Here are 8 crystals that contain strontium. For each one the table gives the density, band gap and effective electron mass. These are calculated values, from PBE+U runs in the unnamed code.

| crystal | structure | density (g/cm³) | band gap (eV) | electron mass (mₑ) |
|---|---|---|---|---|
| Sr2ZrSnO6 | P4/mmm | 5.6 | 2.41 | 0.315 |
| SrCaZr2O6 | Cmmm | 4.9 | 3.27 | 0.551 |
| SrCaHf2O6 | Cmmm | 7.1 | 3.69 | 0.531 |
| SrCaTi2O6 | Cmmm | 4.4 | 2.33 | 0.746 |
| BaSrZr2O6 | R3m | 5.6 | 3.30 | 0.558 |
| BaSrZrTiO6 | F-43m | 5.6 | 2.70 | 0.688 |
| Sr2TiSnO6 | P4/mmm | 5.6 | 2.30 | 0.318 |
| Sr2ZrHfO6 | P4/mmm | 6.2 | 3.45 | 0.523 |

Compare the density with the band gap. In most cases the crystal whose density is higher also has the larger band gap. Sr2TiSnO6 is an exception. Its density is higher than that of SrCaZr2O6 (5.6 g/cm³ against 4.9 g/cm³). Yet its band gap is smaller: 2.30 eV against 3.27 eV. Look at this series, where one element moves down a group: SrCaTi2O6 2.33 eV, SrCaZr2O6 3.27 eV, SrCaHf2O6 3.69 eV. The band gap rises at every step. Split the table in two. The 3 crystals that contain titanium have a mean band gap of 2.44 eV. The others have a mean of 3.22 eV. The band gap ranges from 2.30 eV for Sr2TiSnO6 to 3.69 eV for SrCaHf2O6.